# Computed values of Debye temperature, mean nearest-neighbour distance and bulk modulus for crystals of three elements

This entry records calculated Debye temperature, mean nearest-neighbour distance and bulk modulus for 13 crystals of three elements. All values were obtained with PET-OMAD-S as implemented in UPET.

| crystal | elastic Debye temperature (K) | mean nearest-neighbour distance (Å) | bulk modulus (GPa) |
|---|---|---|---|
| Cd8CuPt3 (Pm-3m) | 131.2 | 2.700 | 88 |
| K4I3Cl (Pm-3m) | 143.1 | 3.429 | 14 |
| CdHg3S4 (P-43m) | 167.4 | 2.532 | 59 |
| BaPbF4 (P4/mmm) | 215.3 | 2.587 | 63 |
| Ca4Te3Se (Pm-3m) | 261.5 | 3.098 | 37 |
| Sn4AsP3 (Pm-3m) | 303.0 | 2.782 | 76 |
| Si3Ge5Sn2 (Cm) | 305.9 | 2.447 | 63 |
| LaRh3B (Pm-3m) | 326.9 | 2.294 | 162 |
| Ga4As3P (P-43m) | 327.3 | 2.403 | 67 |
| Ti5Se3S (Cm) | 392.0 | 2.501 | 89 |
| ZrMoC2 (P-6m2) | 649.5 | 2.204 | 271 |
| V2WC3 (P-62c) | 719.3 | 2.117 | 309 |
| CaAl2C2 (P-3m1) | 823.7 | 2.177 | 125 |

There is a general tendency for the mean nearest-neighbour distance to be smaller in crystals whose bulk modulus is higher. Cd8CuPt3 and Si3Ge5Sn2 run against this tendency. Cd8CuPt3 has the higher bulk modulus of the two (88 GPa against 63 GPa), yet its mean nearest-neighbour distance is larger (2.700 Å against 2.447 Å). Likewise, Sn4AsP3 does not follow the tendency when set beside CdHg3S4. Its bulk modulus is higher (76 GPa against 59 GPa for CdHg3S4), and yet its mean nearest-neighbour distance (2.782 Å) is larger than that of CdHg3S4 (2.532 Å). Of the crystals in the table, 3 contain carbon. Their mean bulk modulus is 235 GPa, while that of the other crystals is 72 GPa.